# Formation energy, density and volume per atom across crystals of four elements, calculated values

Below are the formation energy, density and volume per atom for 9 crystals of four elements. All values come from PBEsol calculations that I ran in SIESTA 5.4.2.

```
crystal     structure  formation energy (eV/atom)  density (g/cm³)  volume per atom (Å³)
Ga2SbAs2P          Cm                       −0.03            4.975                24.590
Al2Ga3As4P         Cm                       −0.39            4.367                22.580
VCo2NiSi2      Pmn2_1                       −0.54            6.930                11.329
Ta4NbMoC6          Cm                       −0.60           12.534                10.871
Hf2Ta3V3C8         Pm                       −0.68           11.254                10.593
HfTi3C2N2        Pmmm                       −1.58            7.543                10.296
MgZn2CdO4          Pm                       −1.71            5.350                12.861
TaAlPb2O6      P4/mmm                       −2.37            9.768                12.211
SrLaCuO4         Cmcm                       −2.51            6.516                12.889
```

Ga2SbAs2P has the largest volume per atom in the table, at 24.590 Å³, and HfTi3C2N2 the smallest volume per atom, at 10.296 Å³. I see a tendency for the volume per atom to run against the density: where the density is higher, the volume per atom is mostly smaller. An example against the trend: Ta4NbMoC6 has a higher density than HfTi3C2N2, 12.534 g/cm³ compared with 7.543 g/cm³, and still a larger volume per atom, 10.871 Å³ compared with 10.296 Å³. The mean atomic mass of Ta4NbMoC6 is 82 u, while that of HfTi3C2N2 is 47 u. This is why Ta4NbMoC6 is denser than HfTi3C2N2 despite its larger volume per atom.